What follows are calculated minimum direct gaps for 21 crystals of three elements. I did the calculations in VASP 6.6.1 at the rSCAN level. The atomic positions and cells were taken from a prior PBE relaxation. I added the mean atomic mass for comparison, but it comes straight from the formula rather than from the calculations.

| crystal | structure | mean atomic mass (u) | minimum direct gap (eV) |
|---|---|---|---|
| KAlH4 | I-4m2 | 11.69 | 4.55 |
| B2PN | R3m | 16.65 | 1.54 |
| ScAlO3 | R32 | 23.99 | 5.03 |
| GaPO4 | P3_121 | 27.45 | 5.13 |
| ZnSiN2 | Pna2_1 | 30.37 | 3.97 |
| SnSiO4 | P2_1 | 35.13 | 3.56 |
| CaZrO3 | cubic perovskite | 35.86 | 4.18 |
| ZnGeO2 | Cmc2_1 | 42.50 | 2.38 |
| In2Ge2O7 | C2/m | 44.26 | 2.34 |
| LuAlO3 | I4/mcm | 49.99 | 4.57 |
| LaYO3 | P3m1 | 55.16 | 4.87 |
| Al3Ga2As5 | I-4m2 | 59.50 | 1.42 |
| Mg2GeSe3 | P-3m1 | 59.69 | 1.57 |
| CuAgO | Cmme | 62.47 | 0.52 |
| SiPbC2 | P3m1 | 64.83 | 0.82 |
| SnPbO3 | cubic perovskite | 74.78 | 2.80 |
| Hf3N2O3 | Cmcm | 76.44 | 3.89 |
| Hf5GeN8 | R-3m | 76.94 | 1.15 |
| In2AsP | R3m | 83.88 | 0.28 |
| BaAg2Se2 | P-3m1 | 102.20 | 0.96 |
| Ge3Sn2Te5 | C2/m | 109.33 | 0.16 |

I see a general trend: a larger minimum direct gap usually comes with a lower mean atomic mass. One case that goes against this is LaYO3 and B2PN: LaYO3 has the larger minimum direct gap of the two (4.87 eV against 1.54 eV), yet its mean atomic mass of 55.16 u is higher than the 16.65 u of B2PN. The spread in minimum direct gap is set by GaPO4, at 5.13 eV, and Ge3Sn2Te5, at 0.16 eV.